In this example, the unnamed code and HISS were used to calculate the volume per atom and minimum direct gap for 14 crystals of space group P3m1, and the results are collected in the table below.

```
crystal      volume per atom (Å³)  minimum direct gap (eV)
MgHfN2                       12.3                      5.1
HfZnN2                       12.0                      4.6
SiC                          10.1                      4.5
ZnS                          19.6                      3.9
HfCdN2                       13.5                      3.0
ZnCd3S4                      23.7                      2.8
Al2Ga4As3P3                  21.3                      2.2
ZnCd3Se4                     27.0                      2.0
ZnCd3Te4                     33.2                      2.0
Al6SbAs4P                    23.2                      1.7
Ga6SbAs4P                    22.9                      0.7
Al2Ga4P3N3                   15.0                      0.6
Al2Ga4Sb3P3                  24.2                      0.5
In6SbAs4P                    28.4                      0.4
```

Next, compare volume per atom and minimum direct gap. In this table, a larger volume per atom usually goes along with a smaller minimum direct gap. Exceptions do occur, such as ZnCd3S4 compared with Al2Ga4P3N3. With 23.7 Å³ against 15.0 Å³, ZnCd3S4 has the larger volume per atom, but its minimum direct gap (2.8 eV) is larger than that of Al2Ga4P3N3 (0.6 eV). Consider the series ZnCd3S4 23.7 Å³, ZnCd3Se4 27.0 Å³, ZnCd3Te4 33.2 Å³. From one crystal to the next, a single element is replaced by the one below it in the same group, and each time the volume per atom increases.